**Computed Poisson's ratio, elastic constant C12, formation energy and elastic constant C44 of crystals that contain carbon**

We compute the Poisson's ratio, elastic constant C12, formation energy and elastic constant C44 of 13 crystals that contain carbon with PET-MAD-S 1.6, using UPET 0.3.1, and collect the results in the table. These results leave open whether all of the crystals can be made. Several exist only on paper.

```
crystal              Poisson's ratio  C12 (GPa)  formation energy (eV/atom)  C44 (GPa)
NbSiC (P4/nmm)                  0.36     169.83                      −0.157         20
Cs4PdPtC4 (P-3m1)               0.35      19.02                      −0.151          4
Nb6CN2 (P312)                   0.33     148.52                      −0.915         92
HfSiC2 (R3m)                    0.32      84.08                      −0.135         32
Tl2CS (R-3m)                    0.32      59.69                       0.837         29
TaSiC2 (P-4m2)                  0.32      95.36                      −0.007         81
Nb2Si2CN (P4mm)                 0.31     193.13                      −0.279         65
Sn5C3 (P-43m)                   0.30      69.24                       0.945         51
Sc4C3 (R-3m)                    0.29      87.49                      −0.530         76
Ta4CN (P312)                    0.29     158.99                      −0.875        157
HfNbC2 (P-6m2)                  0.26     124.28                      −0.789        130
HfTa2NbC4 (R3m)                 0.24     132.26                      −0.840        203
Ti3Ta3Al2C4 (P-3m1)             0.19      77.95                      −0.829        146
```

Crystals with a higher elastic constant C44 mostly have a lower formation energy. One exception involves Sn5C3 and Cs4PdPtC4. The elastic constant C44 of Sn5C3 is higher (51 GPa against 4 GPa), but its formation energy is higher (0.945 eV/atom against −0.151 eV/atom). TaSiC2 and NbSiC likewise break the pattern. TaSiC2 shows the higher elastic constant C44, 81 GPa compared with 20 GPa, but its formation energy is higher, at −0.007 eV/atom compared with −0.157 eV/atom for NbSiC. The table places Sn5C3 at the top in formation energy, with 0.945 eV/atom, and Nb6CN2 at the bottom, with −0.915 eV/atom.